Point defects in crystals that contain sulfur: change in volume per atom and distance to the site's neighbours

For 14 point defects in crystals that contain sulfur, the table gives change in volume per atom and distance to the site's neighbours as calculated with PBE in VASP 6.6.1.

| crystal | crystal structure | defect | change in volume (%) | mean distance to neighbours (Å) |
|---|---|---|---|---|
| KBiS2 | R-3m | Sb-doped, cell of 28 atoms | 2.46 | 3.20 |
| SnPb6S7 | R-3m | 4.76% P | −0.51 | 2.88 |
| CdPb2SeS2 | P3m1 | In-doped, cell of 24 atoms | 0.66 | 2.88 |
| MgPb2SeS2 | Immm | Sb-doped, cell of 30 atoms | 1.45 | 2.84 |
| Zn5CdS6 | P3m1 | In-doped, cell of 36 atoms | 2.50 | 2.65 |
| CdHgS2 | R3m | As-doped, cell of 28 atoms | 0.75 | 2.60 |
| MgCdTeS | P3m1 | Ga-doped, +1% biaxial strain in the (0001) plane, cell of 36 atoms | 0.08 | 2.58 |
| ZnCdSeS | Pmm2 | 25% Al, +2% biaxial strain in the (010) plane | 1.03 | 2.41 |
| Zn5CdSe2S4 | P3m1 | P-doped, cell of 36 atoms | −0.98 | 2.37 |
| Cd4Hg2Se3S3 | P3m1 | 16.7% Ga | −0.54 | 2.37 |
| Sn2SeS3 | Ima2 | Fe-doped, cell of 24 atoms | −3.00 | 2.35 |
| ZnBeS2 | P3m1 | P-doped, −3% biaxial strain in the (0001) plane, cell of 36 atoms | 0.40 | 2.17 |
| CdZnS2 | P3m1 | 5.56% N | −2.57 | 2.14 |
| ZnS | wurtzite | N-doped, cell of 36 atoms | −2.88 | 1.98 |

As a rule, where the change in volume per atom is larger, the distance to the site's neighbours is larger too. ZnCdSeS with 25% Al and SnPb6S7 with 4.76% P run against this: ZnCdSeS with 25% Al has the larger change in volume per atom (1.03 % against −0.51 %), yet its distance to the site's neighbours is smaller (2.41 Å against 2.88 Å).